**Computed maximum atomic spin moment and density of states near the Fermi level for point defects in crystals that contain nickel**

Calculated values of the maximum atomic spin moment and density of states near the Fermi level are reported here for 14 point defects in crystals that contain nickel. All calculations used r2SCAN as implemented in VASP. The crystal structures had been relaxed beforehand with PBE.

```
crystal	crystal structure	defect	max. spin moment of an atom (μB)	DOS within 0.4 eV of the Fermi level (states/eV per atom)
Ni3Pt	Cu3Au type	Ni vacancy, cell of 31 atoms	0.991	1.1
Ni	I4/mmm	12.5% Zn, +1.5% biaxial strain in the (001) plane	0.774	1.0
Fe6NiPt	Fm-3m	Pt vacancy, cell of 31 atoms	2.989	0.9
ZrNi5	F-43m	Mo-doped, cell of 24 atoms	0.365	0.9
FeNi	R-3m	Fe-on-Ni antisite, cell of 32 atoms	2.916	0.9
Fe3Co2Ni	Cmmm	Fe-on-Co antisite, cell of 24 atoms	3.036	0.7
VNiSi	P-62m	16.7% Sb	1.444	0.6
FeNiB	Amm2	Pd-doped, cell of 24 atoms	2.572	0.6
MnFe2Co2Ni7	Pmmm	14.3% Cu	3.625	0.5
MnInNi2	Heusler	Mn vacancy, cell of 31 atoms	3.922	0.5
Ni4CuAgSn2	R-3m	25% Mn	3.892	0.5
Ni3Ag3Sn2	P-4m2	16.7% Fe	2.794	0.5
MnNiGe	P6_3/mmc	25% Au	3.982	0.5
NiO	I4/mmm	25% Fe, +2.4% biaxial strain in the (001) plane	3.800	0.4
```

Crystals with a larger maximum atomic spin moment tend to have a lower density of states near the Fermi level. The Pt vacancy in Fe6NiPt and VNiSi with 16.7% Sb run against this tendency. The maximum atomic spin moment of the Pt vacancy in Fe6NiPt is larger (2.989 μB against 1.444 μB), yet its density of states near the Fermi level is higher (0.9 states/eV per atom against 0.6 states/eV per atom). For the 3 crystals that contain manganese, the maximum atomic spin moment averages 3.843 μB. The remaining crystals average 2.325 μB.